# Calculated mean nearest-neighbour distance, band gap and formation energy across crystals of three elements

Using the unnamed code with r2SCAN+D4, we calculated the mean nearest-neighbour distance, band gap and formation energy of 16 crystals of three elements, and the results are collected in the table. Unlike the other columns, the mean atomic mass comes directly from the formula, not from calculation.

```
crystal    structure  mean nearest-neighbour distance (Å)  mean atomic mass (u)  band gap (eV)  formation energy (eV/atom)
GaAgO2          P3m1                                1.926                    52          0.000                      -1.112
BeInN         P2_1/c                                1.876                    46          0.000                      -0.501
Ga2In5Sb7        R3m                                2.754                   112          0.000                      -0.199
AgBiO3           R-3                                2.157                    73          0.000                      -0.702
Cu3AsS4        P-43m                                2.263                    49          0.000                      -0.328
Cd2PCl           R3m                                2.530                    73          0.000                      -0.497
In4Sb3As       P-43m                                2.734                   112          0.000                      -0.241
InCuBr4         P2/m                                2.661                    83          0.682                      -0.916
InCuCl4         P2/m                                2.514                    53          0.866                      -1.105
Al2In3As5      I-4m2                                2.545                    77          0.913                      -0.454
Ga7As6P          R3m                                2.421                    69          1.182                      -0.454
GaIn3P4         Pmm2                                2.454                    67          1.240                      -0.388
CsS2O6          R-3m                                1.820                    33          1.245                      -0.757
GaCuO2          R-3m                                1.879                    41          1.340                      -1.543
GaAlP2         I-42d                                2.358                    40          1.894                      -0.627
LuGaO3           R-3                                1.994                    59          4.537                      -2.941
```

Among all entries, Ga2In5Sb7 shows the largest mean nearest-neighbour distance (2.754 Å) and CsS2O6 the smallest (1.820 Å). Mean nearest-neighbour distance and mean atomic mass tend to rise together here: where the mean nearest-neighbour distance is larger, the mean atomic mass is usually higher too. InCuCl4 and AgBiO3 run against this tendency: InCuCl4 has the larger mean nearest-neighbour distance of the two (2.514 Å against 2.157 Å), yet its mean atomic mass is lower (53 u against 73 u).